### Computed ionisation energy and mean nearest-neighbour distance of selected single layers that contain selenium

The table below lists the ionisation energy and mean nearest-neighbour distance of 9 single layers that contain selenium. All values were calculated with AM05 in SIESTA.

| crystal | ionisation energy (eV) | mean nearest-neighbour distance (Å) |
|---|---|---|
| NbSeI2 | 4.963 | 2.5678 |
| PdPtSe2S2 | 5.159 | 2.3043 |
| WSe2 | 5.163 | 2.5486 |
| GaIn5Te4Se2 | 5.331 | 2.7030 |
| MoSe2 | 5.332 | 2.5389 |
| AgBiP2Se6 | 5.399 | 2.3576 |
| GaIn5Te2Se4 | 5.530 | 2.6630 |
| GaSe | 5.761 | 2.4692 |
| InSe | 5.872 | 2.6725 |

At the two ends of the range in mean nearest-neighbour distance are GaIn5Te4Se2, with 2.7030 Å, and PdPtSe2S2, with 2.3043 Å. Knowing the mean nearest-neighbour distance of a crystal in this set tells one little about its ionisation energy.